This table holds static permittivity, minimum optical phonon frequency, longitudinal speed of sound and elastic constant C13 for 13 crystals that contain lithium. The values come from PBEsol calculations run in VASP.

| crystal | structure | static relative permittivity | min. optical phonon at Γ (cm⁻¹) | longitudinal speed of sound (km/s) | C13 (GPa) |
|---|---|---|---|---|---|
| LiPF6 | R-3 | 5.28 | 82.08 | 4.0 | 15.2 |
| Li3NbTe3Se | R3m | 5.30 | 27.32 | 1.9 | 7.9 |
| LiAsF6 | R-3 | 5.45 | 90.24 | 3.5 | 14.1 |
| Li2ZnSnS4 | I-42m | 8.18 | 90.21 | 4.6 | 33.4 |
| Li4IN | R-3m | 11.85 | 107.67 | 4.7 | 16.1 |
| LiYSe2 | R-3m | 18.22 | 130.19 | 4.2 | 23.4 |
| LiNbO3 | R-3 | 21.74 | 169.46 | 5.6 | 20.9 |
| Li2CuBr3 | P-3m1 | 21.81 | 40.27 | 3.5 | 24.4 |
| Li7VO6 | R3 | 25.69 | 177.34 | 7.9 | 62.7 |
| Li4AsH | I4_1/a | 27.18 | 65.88 | 4.7 | 18.1 |
| Li2TaBiO6 | R3 | 30.10 | 155.94 | 5.5 | 78.4 |
| Li2NbBiO6 | R-3 | 38.71 | 127.27 | 6.2 | 93.4 |
| BaLi2Ta2O7 | I4/mmm | 49.38 | 72.74 | 5.6 | 64.7 |

The static permittivity ranges from 5.28 for LiPF6 up to 49.38 for BaLi2Ta2O7. Crystals with a higher static permittivity mostly have a higher elastic constant C13 as well. Li4AsH and Li2ZnSnS4 go against this. The static permittivity is 27.18 for Li4AsH and 8.18 for Li2ZnSnS4, while the elastic constant C13 is 18.1 GPa for Li4AsH and 33.4 GPa for Li2ZnSnS4, so Li4AsH has the lower elastic constant C13 despite its higher static permittivity. Averaged over the 5 crystals that contain oxygen, the static permittivity is 33.12, against 12.91 for the rest.